## Table of volume per atom, elastic constant C11 and elastic constant C33 for crystals that contain sodium

The table below lists volume per atom, elastic constant C11 and elastic constant C33 for 13 crystals that contain sodium, calculated with SevenNet-0 in SevenNet.

| crystal | structure | volume per atom (Å³) | C11 (GPa) | C33 (GPa) |
|---|---|---|---|---|
| NaLiI6O16 | P-4 | 16.58 | 25.51 | 35.75 |
| NaLaSn2O6 | P4/mmm | 13.64 | 247.20 | 250.43 |
| NaGdSeS | R3m | 25.12 | 77.20 | 53.76 |
| Na2FeCoO4 | P-3m1 | 10.90 | 171.37 | 173.45 |
| Na5Pb2O6 | P-31m | 15.97 | 112.22 | 141.54 |
| NaInSe | P4/mmm | 33.05 | 21.28 | 36.96 |
| Na2TaNbS6 | R3 | 22.58 | 56.96 | 62.04 |
| NaNbWO6 | R3 | 13.39 | 140.06 | 170.60 |
| K3NaW2O6 | P-3 | 21.05 | 62.07 | 28.21 |
| Na5Br4F | I4/mmm | 26.93 | 31.62 | 49.82 |
| Na2GaCoO4 | P-3m1 | 10.62 | 159.78 | 184.14 |
| Na2TaNbO6 | R-3 | 12.31 | 230.88 | 222.87 |
| KNa4CuSb2 | R-3m | 28.92 | 34.12 | 20.89 |

Crystals with a higher elastic constant C11 tend to have a higher elastic constant C33 as well, though not in every case. For K3NaW2O6 and Na5Br4F the order is different: K3NaW2O6 has the higher elastic constant C11 (62.07 GPa versus 31.62 GPa), while its elastic constant C33 (28.21 GPa) is lower than that of Na5Br4F (49.82 GPa).